The table that follows gives calculated values of band gap and maximum zone-centre phonon frequency without LO shift for 12 crystals that contain gallium. All calculations were run in the unnamed code with PBE.

| crystal | structure | band gap (eV) | max. phonon at Γ, no LO shift (cm⁻¹) |
|---|---|---|---|
| Al2Ga3P5 | R3m | 1.636 | 453.2 |
| Zn6Al3GaO12 | Cm | 1.475 | 742.2 |
| Al3Ga2InN6 | P3m1 | 1.268 | 797.0 |
| Ga3InN4 | Pm | 0.835 | 662.9 |
| AlGaIn2S6 | R3 | 0.750 | 347.4 |
| GaInCdO4 | R3m | 0.627 | 579.5 |
| Al2Ga3As5 | R3m | 0.589 | 365.9 |
| GaCuSe2 | I-42d | 0.000 | 229.9 |
| Ta2GaMo | Heusler | 0.000 | 201.8 |
| Al2Ga3BiAs4 | R3m | 0.000 | 339.9 |
| GaIn2As2P | Imm2 | 0.000 | 306.6 |
| Ga3SbAs2 | P3m1 | 0.000 | 245.5 |

- The maximum zone-centre phonon frequency without LO shift ranges from 201.8 cm⁻¹ for Ta2GaMo to 797.0 cm⁻¹ for Al3Ga2InN6.
- The table shows a general tendency for the band gap to rise with the maximum zone-centre phonon frequency without LO shift, even if individual crystals depart from it.
- Counter to this trend, the maximum zone-centre phonon frequency without LO shift of Al3Ga2InN6 (797.0 cm⁻¹) is higher than that of Al2Ga3P5 (453.2 cm⁻¹), and yet the band gap of Al3Ga2InN6 (1.268 eV) is smaller than that of Al2Ga3P5 (1.636 eV).
- Splitting the table, one finds a mean maximum zone-centre phonon frequency without LO shift of 314.5 cm⁻¹ among the 4 crystals that contain arsenic and of 501.7 cm⁻¹ among the others.